Summary of maximum atomic spin moment and gap between filled and empty levels across point defects in crystals that contain titanium

Entries: 11 point defects in crystals that contain titanium. Columns: maximum atomic spin moment and gap between filled and empty levels, as calculated with RPBE in SIESTA. Geometries come from an earlier relaxation with PBEsol.

```
crystal     crystal structure                        defect  max. spin moment of an atom (μB)  gap between filled and empty levels (eV)
HfTi3O8                 P-4m2  Hf vacancy, cell of 47 atoms                              0.74                                      0.00
La2TiBiO6                  R3    Zr-doped, cell of 40 atoms                              0.52                                      0.61
SrTiGeO5               P2_1/c  Sr vacancy, cell of 31 atoms                              0.60                                      0.40
ZrTiO4                 Pmc2_1     P-doped, cell of 24 atoms                              0.70                                      0.70
Hf3TiO8                 I-42m    Ta-doped, cell of 24 atoms                              0.42                                      0.00
MgTiO3                    R-3    Cu-doped, cell of 40 atoms                              0.59                                      0.00
TiSi2O6                  C222    Ta-doped, cell of 36 atoms                              0.82                                      0.79
TiSiGeSnO8               Imm2     N-doped, cell of 36 atoms                              0.84                                      1.19
ZrHf2TiO8                C222     N-doped, cell of 48 atoms                              0.68                                      0.75
BaTiO3                   Amm2  Ti vacancy, cell of 29 atoms                              0.45                                      0.00
Li5TiP3                  C2/c     V-doped, cell of 36 atoms                              0.64                                      0.05
```

The maximum atomic spin moment is largest for N-doped TiSiGeSnO8 and smallest for Ta-doped Hf3TiO8, at 0.84 μB and 0.42 μB. Crystals with a larger maximum atomic spin moment mostly have a larger gap between filled and empty levels. Not every pair follows this. For the Hf vacancy in HfTi3O8 the maximum atomic spin moment is 0.74 μB, for Zr-doped La2TiBiO6 it is 0.52 μB, yet the gap between filled and empty levels of the Hf vacancy in HfTi3O8, at 0.00 eV, is smaller than the 0.61 eV of Zr-doped La2TiBiO6.